# Calculated volume per atom and formation energy for crystals of space group P422

For 13 crystals of space group P422, the volume per atom and formation energy were calculated with PBEsol. The calculations were done in VASP. The table shows the results.

```
crystal	volume per atom (Å³)	formation energy (eV/atom)
V2BiSbO8	12.1	-1.95
Nb8GaNi2Si	15.8	-0.31
TiAl8CoCu2	15.0	-0.17
ZrWTe8	28.9	-0.30
ZrMoTe8	28.7	-0.36
KNa3In4Te8	30.9	-0.58
In8CoCuPd2	19.3	-0.21
ZrHfTi2O8	10.3	-3.36
Al8Cu2PtIr	15.1	-0.45
TiAl8Cu2Rh	15.5	-0.24
Nb8Ni2SiSb	16.4	-0.22
ZrHfV2O8	10.2	-2.97
Cr8BC3	8.8	-0.14
```

Knowing the formation energy of a crystal in this table does not help much to guess its volume per atom. The table spans values of the volume per atom from 8.8 Å³ to 30.9 Å³. The top value is found for KNa3In4Te8. The bottom value is found for Cr8BC3. A mean volume per atom of 29.5 Å³ is found for the 3 crystals that contain tellurium. The remaining crystals give a mean of 13.8 Å³.